## Point defects in crystals that contain lithium, calculated maximum shift of a host atom and defect formation energy

The maximum shift of a host atom and defect formation energy below were calculated for 6 point defects in crystals that contain lithium with PBEsol, using VASP.

```
crystal,crystal structure,defect,max. shift of a host atom (Å),defect formation energy (eV)
LiC6,P6/mmm,"O interstitial, cell of 43 atoms",0.74,-0.36
Li2AgCl3,Immm,"F interstitial, cell of 31 atoms",0.71,-1.29
LiTa2AgO6,R3,"Ta-on-Ag antisite, cell of 40 atoms",0.40,-0.17
Li2ScAg2,C2/m,"Li-on-Ag antisite, cell of 30 atoms",0.15,0.71
LiAl2Rh,I4/mmm,"Al-on-Li antisite, +2% biaxial strain in the (001) plane, cell of 32 atoms",0.10,0.80
Li3Cd,Fm-3m,"Cd-on-Li antisite (next to 8 Li), cell of 32 atoms",0.02,0.34
```

A larger maximum shift of a host atom tends to go with a lower defect formation energy. The O interstitial in LiC6 and the F interstitial in Li2AgCl3 break the pattern. The maximum shift of a host atom of the O interstitial in LiC6 is larger (0.74 Å against 0.71 Å), but its defect formation energy is higher (-0.36 eV against -1.29 eV). The highest defect formation energy belongs to the Al-on-Li antisite in LiAl2Rh (0.80 eV), the lowest to the F interstitial in Li2AgCl3 (-1.29 eV). All defects are neutral, with energies referring to atoms exchanged with the pure elements.